Films that contain magnesium: electron affinity, band gap and ionisation energy

Listed below are electron affinity, band gap and ionisation energy of 19 films that contain magnesium. All values were calculated with PBEsol using SIESTA.

```
crystal           crystal structure                     film  electron affinity (eV)  band gap (eV)  ionisation energy (eV)
KMgBi(100)                        –    7 Å, K at the surface                     2.9          0.405                     3.3
CaMg2Bi2(0001)                P-3m1                   15.2 Å                     2.8          0.558                     3.4
MgTe2(110)                     Pa-3                    9.9 Å                     4.0          0.904                     4.9
KMgSb(10-10)                 P6_3mc                    4.2 Å                     2.0          0.990                     2.9
MgZnO2(110)                  P4/mmm                    6.3 Å                     3.0          1.423                     4.4
MgGeN2(100)                  Pna2_1                    5.5 Å                     3.2          1.573                     4.8
MgZn3O4(11-20)                  R3m                    8.1 Å                     4.0          1.724                     5.7
Sr2MgH5I(10-10)                   –    9 Å, I at the surface                     3.2          1.763                     4.9
MgO(110)                          –  12 Å, Mg at the surface                     2.2          2.179                     4.4
Mg2GeSe3(11-20)               P-3m1                    3.9 Å                     3.3          2.215                     5.6
Mg5Te2S3(100)                 I-4m2                    8.6 Å                     3.2          2.281                     5.5
MgCd2S3(11-20)                 P3m1                    4.1 Å                     3.5          2.778                     6.3
Mg4TeS3(11-20)                 P3m1                    6.2 Å                     2.8          2.796                     5.6
Mg3Se2S(010)                 Cmc2_1                   10.8 Å                     3.4          2.801                     6.2
MgZn2HgS4(11-20)               P3m1                    3.9 Å                     3.2          2.828                     6.1
Mg2SiO4(010)                   Pbam                    4.4 Å                     2.1          2.946                     5.0
MgTa2O6(100)               P4_2/mnm                    4.7 Å                     4.7          3.287                     8.0
MgZnF4(100)                 P-42_1m                    4.7 Å                     3.6          4.998                     8.6
MgF2(100)                    rutile                    9.3 Å                     2.8          6.248                     9.1
```

Crystals with a higher ionisation energy mostly have a larger band gap as well. An exception is MgZn3O4(11-20). Its ionisation energy, 5.7 eV, is higher than that of Mg2SiO4(010), 5.0 eV, but its band gap, 1.724 eV, is smaller than the 2.946 eV of Mg2SiO4(010). MgTe2(110) and MgO(110) are also an exception: MgTe2(110) has the higher ionisation energy (4.9 eV against 4.4 eV), yet its band gap is smaller (0.904 eV against 2.179 eV). The largest band gap is that of MgF2(100), at 6.248 eV, and the smallest is that of KMgBi(100), at 0.405 eV.